## Density, formation energy and mean nearest-neighbour distance across crystals that contain palladium

What follows are the calculated density, formation energy and mean nearest-neighbour distance of 7 crystals that contain palladium. The method was PW91, and the program was SIESTA. Volumes calculated with PW91 tend to be a little larger than measured. As a result, its densities are slightly too low.

```
crystal       structure  density (g/cm³)  formation energy (eV/atom)  mean nearest-neighbour distance (Å)
CdPdP4               Pc              5.0                      -0.155                               2.3154
HgPdP4               Pc              6.3                      -0.116                               2.3195
PdSiGe           P4/nmm              6.7                       0.066                               2.5832
ZrHfPdP          P2_1/m              9.3                      -0.955                               2.6023
Fe2Co2NiPd3        P2/m              9.7                      -0.004                               2.5798
AuPd3        Cu3Au type             13.4                      -0.036                               2.8268
MnCoPdPt5          Pmm2             16.7                      -0.181                               2.7129
```

The mean nearest-neighbour distance and the density mostly move together. A larger mean nearest-neighbour distance usually comes with a higher density. PdSiGe and Fe2Co2NiPd3 break the pattern. The mean nearest-neighbour distance of PdSiGe, 2.5832 Å, is larger than the 2.5798 Å of Fe2Co2NiPd3. Even so, its density is lower: 6.7 g/cm³ against 9.7 g/cm³.